# Results for crystals of space group P3m1: minimum direct gaps

The table below lists the minimum direct gaps of 9 crystals of space group P3m1, which I calculated with PBE0@PBE in GPAW. I took the geometries from a prior relaxation with PBEsol. Note on the mean atomic mass: it follows from the formula and does not depend on the calculations.

\begin{tabular}{lrr}
\hline
crystal & minimum direct gap (eV) & mean atomic mass (u) \\
\hline
Al4GaInAs6 & 2.09 & 62 \\
ZnCdTe2 & 2.27 & 108 \\
MgCdTe2 & 2.77 & 98 \\
MgCdSe2 & 2.94 & 74 \\
Al2InAsP2 & 3.15 & 51 \\
MgCdS2 & 3.69 & 50 \\
WMoTeO9 & 3.94 & 46 \\
Zn3BeS4 & 4.65 & 42 \\
Hf2SiGeO8 & 6.31 & 49 \\
\hline
\end{tabular}

The smallest minimum direct gap in this set is that of Al4GaInAs6 (2.09 eV), and the largest is that of Hf2SiGeO8 (6.31 eV). In general, the minimum direct gap is smaller where the mean atomic mass is higher, though not in every case. For MgCdTe2 and Al4GaInAs6, the trend is reversed: MgCdTe2 has the higher mean atomic mass of the two (98 u and 62 u), but the minimum direct gap of MgCdTe2 (2.77 eV) is larger than that of Al4GaInAs6 (2.09 eV). Calculations of this kind cannot tell whether every crystal listed here can be synthesised, and some are known only as computed structures.